Results for crystals that contain vanadium: Fermi velocities

Calculations were carried out with GPAW 26.7.0 at the RPBE level for 11 crystals that contain vanadium. The Fermi velocities obtained are listed below. The crystal structures had been relaxed beforehand with PBEsol. The mean atomic mass is not a result of the calculations but follows directly from the chemical formula.

| crystal | structure | mean Fermi velocity (×10⁵ m/s) | mean atomic mass (u) |
|---|---|---|---|
| VMoC2 | R-3m | 5.189 | 43 |
| VB2 | P6/mmm | 5.036 | 24 |
| HfVMo2 | P2/m | 3.881 | 105 |
| TaVCN | P3m1 | 2.876 | 64 |
| VCuSeO | Pmm2 | 2.848 | 52 |
| NbVCN | P3m1 | 2.786 | 42 |
| VCuTeSe | Pmm2 | 2.699 | 80 |
| VCuSeS | Pmm2 | 2.686 | 56 |
| ZrVCN | P3m1 | 2.384 | 42 |
| TiVC | P3m1 | 2.163 | 37 |
| VAgTe2 | R-3m | 1.649 | 104 |

The Fermi velocity ranges from 1.649 ×10⁵ m/s for VAgTe2 to 5.189 ×10⁵ m/s for VMoC2. No clear relation between the Fermi velocity and the mean atomic mass is apparent in this table.

The possibility of making all of these crystals is not shown by these calculations, and some of the crystals exist only on paper.